Calculated elastic constant C13 and Young's modulus of crystals that contain niobium

For this exercise we took 11 crystals that contain niobium and calculated their elastic constant C13 and Young's modulus with PET-MAD-S 1.6, using UPET. The results are in the table.

\begin{tabular}{lrrr}
\hline
crystal & structure & C13 (GPa) & Young's modulus (GPa) \\
\hline
Nb2W2CN3 & P3m1 & 131 & 473.3 \\
Nb4VC2N3 & P-6m2 & 102 & 432.3 \\
Zr2HfNbN4 & P-6m2 & 94 & 420.2 \\
NbMo3N4 & P-6m2 & 156 & 409.0 \\
HfNbW4C6 & P3m1 & 212 & 354.2 \\
Hf2NbMo2C5 & I4/mmm & 99 & 344.5 \\
TaNbN & P31m & 187 & 257.1 \\
TaNbRuC & P-6m2 & 183 & 214.7 \\
NbMo2 & I4/mmm & 101 & 202.1 \\
Ti7NbS8 & P-6m2 & 84 & 198.6 \\
Nb8Au & I4/mmm & 117 & 103.3 \\
\hline
\end{tabular}

We also compared the elastic constant C13 with the Young's modulus, but in this table the two showed no clear relation.